The numbers in this table are calculated, not measured: cohesive energies for 13 crystals that contain aluminium, from RPA@HF runs in VASP 6.6.1. All geometries had been relaxed with r2SCAN before this step. Mean atomic mass is worked out from the formula, not computed in the runs.

\begin{tabular}{lrrr}
\hline
crystal & structure & cohesive energy (eV/atom) & mean atomic mass (u) \\
\hline
Al2In2As3P & Amm2 & 3.19 & 67 \\
Al2In2SbAs3 & Amm2 & 3.00 & 79 \\
ZnAlPSe & R3m & 3.27 & 51 \\
AlP & P4\_2/mnm & 3.88 & 29 \\
AlAgO2 & R-3m & 4.74 & 42 \\
AlAgSe2 & P-4m2 & 3.30 & 73 \\
Al3InP4 & Pmm2 & 3.71 & 40 \\
AlCuO2 & R-3m & 5.05 & 31 \\
Al3InAs4 & Pmm2 & 3.33 & 62 \\
Al3InAs4 & Amm2 & 3.31 & 62 \\
AlBiO3 & R3c & 4.65 & 57 \\
AlSb & P4\_2/mnm & 3.02 & 74 \\
LiAlO2 & P4\_12\_12 & 5.38 & 16 \\
\hline
\end{tabular}

In most cases the crystal with the higher mean atomic mass has the lower cohesive energy. Al3InAs4 (Pmm2) and ZnAlPSe don't fit this. The mean atomic mass of Al3InAs4 (Pmm2) is higher (62 u vs. 51 u), but its cohesive energy of 3.33 eV/atom is higher than the 3.27 eV/atom of ZnAlPSe. One caveat: calculations of this type can't tell whether all of these crystals can be made, and some are only on paper.